Listed below are 16 crystals that contain silicon together with their mean nearest-neighbour distance, density and refractive index. Each value comes from a calculation with PBEsol in VASP 6.6.1.

| crystal | mean nearest-neighbour distance (Å) | density (g/cm³) | long-wavelength refractive index |
|---|---|---|---|
| SiO2 (P2_13) | 1.6148 | 2.158 | 1.488 |
| SiO2 (R32) | 1.6227 | 2.055 | 1.458 |
| SiC3 (P3m1) | 1.6407 | 3.300 | 2.707 |
| HfSiO4 (F-43m) | 1.6768 | 3.259 | 1.498 |
| Ti3SiO8 (P-4m2) | 1.7279 | 1.857 | 1.711 |
| Si3N4 (P31c) | 1.7319 | 3.160 | 2.079 |
| Si5GeN8 (Pm) | 1.7419 | 3.580 | 2.103 |
| HfSiO4 (P4/nbm) | 1.7564 | 7.896 | 2.111 |
| HfSiGeN4 (Cc) | 1.7963 | 6.985 | 2.585 |
| Ti2SiSnO8 (I-4m2) | 1.8125 | 4.758 | 2.513 |
| MgSiO3 (R32) | 1.8425 | 3.824 | 1.806 |
| HfTi2SiO8 (Pmm2) | 1.8773 | 5.244 | 2.280 |
| Hf2SiPbO8 (I-4m2) | 1.8787 | 8.186 | 2.213 |
| Hf3SiO8 (Immm) | 1.9092 | 8.568 | 2.149 |
| Zr3Si3N8 (R-3m) | 1.9703 | 5.144 | 2.986 |
| Cu2SiS3 (Cmc2_1) | 2.1683 | 4.069 | 2.997 |

The highest refractive index in the table belongs to Cu2SiS3 (2.997), and the lowest belongs to SiO2 (R32) (1.458). In most cases, a higher refractive index goes together with a larger mean nearest-neighbour distance. One exception: SiC3 has a higher refractive index than MgSiO3 (2.707 against 1.806), while the mean nearest-neighbour distance of SiC3 is smaller (1.6407 Å against 1.8425 Å). A further exception appears for HfSiGeN4 and Hf3SiO8. Although the refractive index of HfSiGeN4 (2.585) is higher than that of Hf3SiO8 (2.149), the mean nearest-neighbour distance of HfSiGeN4, 1.7963 Å, is smaller than the 1.9092 Å found for Hf3SiO8. Of the crystals in the table, 10 contain oxygen. Their mean refractive index is 1.923, while the remaining crystals average 2.576.